Results for crystals that contain hafnium: mean nearest-neighbour distance and density

The table lists the mean nearest-neighbour distance and density of 9 crystals that contain hafnium, calculated with MS-PBEl in VASP 6.6.1. The mean atomic mass is not a result of the calculations but follows directly from the formula.

```
crystal,mean nearest-neighbour distance (Å),density (g/cm³),mean atomic mass (u)
Hf3TaSiGe (Aem2),2.6918,12.60,136
Hf6Ta2Si2GeC (C2),2.6155,12.87,131
Hf3TaSiC (Aem2),2.5163,13.22,126
Zr5HfAl2N2 (Amm2),2.3918,6.84,72
Zr2HfAlN (Cmcm),2.3853,7.74,80
ZrHf2AlN (Cmc2_1),2.3654,9.60,98
HfTiMo2N2 (Pm),2.1134,9.71,74
Hf2GeN4 (I-42d),1.9181,9.05,69
HfGe2N4 (I-42d),1.8881,7.66,54
```

With 13.22 g/cm³, Hf3TaSiC has the highest density of all, while the density of Zr5HfAl2N2, 6.84 g/cm³, is the lowest in the table. A higher mean atomic mass is, for the most part, accompanied by a higher density. Hf3TaSiGe and Hf3TaSiC go against this tendency: Hf3TaSiGe has the higher mean atomic mass of the two (136 u against 126 u), yet its density, 12.60 g/cm³, is lower than that of Hf3TaSiC, 13.22 g/cm³. The lower density of Hf3TaSiGe despite its heavier atoms follows from its volume per atom, 17.9 Å³, compared with 15.8 Å³ for Hf3TaSiC. Among the crystals, 3 contain tantalum. Their densities average 12.90 g/cm³, those of the others 8.43 g/cm³.